Calculated defect formation energy and gap between filled and empty levels of point defects in crystals that contain germanium

Using Quantum ESPRESSO 7.5 with PBEsol, we calculated the defect formation energy and gap between filled and empty levels of 8 point defects in crystals that contain germanium. Here are the numbers.

| crystal | crystal structure | defect | defect formation energy (eV) | gap between filled and empty levels (eV) |
|---|---|---|---|---|
| Si3Ge3N8 | Pm | Si vacancy (site 3 of 3), cell of 27 atoms | 11.691 | 0.000 |
| Mg2SiGeN4 | P2_1 | Mg vacancy (site 1 of 2), cell of 31 atoms | 6.421 | 0.000 |
| Si2GeN4 | Cc | N vacancy (site 4 of 4), cell of 27 atoms | 5.275 | 0.159 |
| MgGeN2 | P3m1 | N vacancy (next to 3 Ge and 1 Mg), cell of 35 atoms | 2.609 | 0.000 |
| Si3Ge2 | C2/m | Cu interstitial, cell of 31 atoms | 1.496 | 0.000 |
| K4PtGeF12 | P-3m1 | H interstitial, cell of 37 atoms | 0.247 | 0.753 |
| GeSb2Te3Se | – | Te-on-Se antisite, sheet, cell of 28 atoms | 0.218 | 0.272 |
| SiGe5N8 | I-4 | Si-on-Ge antisite (site 2 of 2), cell of 28 atoms | -2.446 | 2.100 |

On the whole, the defect formation energy goes down as the gap between filled and empty levels goes up: where the gap between filled and empty levels is larger, the defect formation energy is mostly lower. The trend does not hold for the N vacancy in Si2GeN4 and the Cu interstitial in Si3Ge2. The gap between filled and empty levels is 0.159 eV for the N vacancy in Si2GeN4 and 0.000 eV for the Cu interstitial in Si3Ge2, while the defect formation energy is 5.275 eV for the N vacancy in Si2GeN4, which is higher than the 1.496 eV of the Cu interstitial in Si3Ge2.

All defects here are neutral. Their energies assume atoms are exchanged with the pure elements.